The change in volume per atom, distance to the site's neighbours and maximum gap near the Fermi level of 13 point defects in crystals that contain selenium were calculated with r2SCAN in the unnamed plane-wave code, and the results are collected in the following table.

\begin{tabular}{lrrrrr}
\hline
crystal & crystal structure & defect & change in volume (\%) & mean distance to neighbours (Å) & max. gap near the Fermi level (eV) \\
\hline
Ag2HgSiSe2S2 & C2 & O-doped, cell of 32 atoms & -2.3 & 1.592 & 0.6 \\
K3NaSe2O8 & P-3m1 & V-doped, cell of 42 atoms & 0.7 & 1.706 & 4.4 \\
ZnAlInSe4 & I-4 & N-doped, cell of 35 atoms & -2.3 & 2.018 & 1.3 \\
CaSeO4 & I4\_1/a & F-doped, cell of 24 atoms & 2.1 & 2.207 & 2.8 \\
BeCd3Se2S2 & Cmm2 & Cu-doped, cell of 32 atoms & 1.1 & 2.363 & 1.5 \\
Zn4SeS3 & P-43m & Ga-doped, cell of 32 atoms & 1.3 & 2.486 & 1.7 \\
ZnCd3SeS3 & Ima2 & Au-doped, cell of 32 atoms & 0.7 & 2.510 & 1.1 \\
BeSe & zinc blende & 3.7\% I & 1.1 & 2.520 & 3.1 \\
Zn2SeS & P-4m2 & Te-doped, cell of 32 atoms & 2.4 & 2.591 & 2.0 \\
Cd5HgSeS5 & P31m & 6.67\% As & 0.6 & 2.596 & 0.7 \\
IrSnSe & P2\_1/c & Sb-doped, cell of 36 atoms & 0.2 & 2.659 & 0.4 \\
Ge2SnTe2Se & Cm & Ga-doped, cell of 24 atoms & -2.4 & 3.027 & 0.4 \\
PbSe & rock salt & S-doped, cell of 32 atoms & -0.6 & 3.038 & 0.6 \\
\hline
\end{tabular}

Broadly speaking, the crystals with a larger change in volume per atom are also those with a larger maximum gap near the Fermi level, though the link is a tendency rather than a rule. One exception is Ga-doped Zn4SeS3 compared with V-doped K3NaSe2O8. Its change in volume per atom of 1.3 % exceeds the 0.7 % of V-doped K3NaSe2O8, while its maximum gap near the Fermi level of 1.7 eV is smaller than the 4.4 eV of V-doped K3NaSe2O8. Of all the crystals in the table, Te-doped Zn2SeS has the largest change in volume per atom, 2.4 %, and Ga-doped Ge2SnTe2Se the smallest, -2.4 %.